**Point defects in crystals that contain nitrogen: maximum atomic spin moment and maximum gap near the Fermi level**

Here you will find 10 point defects in crystals that contain nitrogen, each with its maximum atomic spin moment and maximum gap near the Fermi level as calculated in CP2K at the PBE level. Before these calculations, all structures had been relaxed with PBEsol.

```
crystal	crystal structure	defect	max. spin moment of an atom (μB)	max. gap near the Fermi level (eV)
Al5GaN6	P31m	N interstitial, cell of 37 atoms	0.7	1.655
AlGa2N3	Imm2	Ga vacancy, cell of 29 atoms	0.7	1.704
Ge3N4	I-43d	N vacancy, cell of 27 atoms	0.2	0.824
Y2ScAlN4	P-42m	Sc vacancy, cell of 31 atoms	0.6	0.922
Ca6MnN5	P6_3/mcm	F interstitial, cell of 25 atoms	1.8	0.869
MgGeN2	R3m	N interstitial, cell of 29 atoms	0.4	0.254
GaN	wurtzite	N interstitial, cell of 37 atoms	0.7	0.299
Zr3N4	I-43d	Zr vacancy, cell of 27 atoms	0.6	1.643
YIn2N3	P-3m1	Y vacancy, cell of 23 atoms	0.4	0.542
Al2Ga3InN6	P3m1	Mn-doped, cell of 36 atoms	3.8	0.325
```

Looking at the maximum atomic spin moment, the N vacancy in Ge3N4 is at the low end of the table with 0.2 μB and Mn-doped Al2Ga3InN6 at the high end with 3.8 μB. No clear link between the maximum atomic spin moment and the maximum gap near the Fermi level shows up in these results.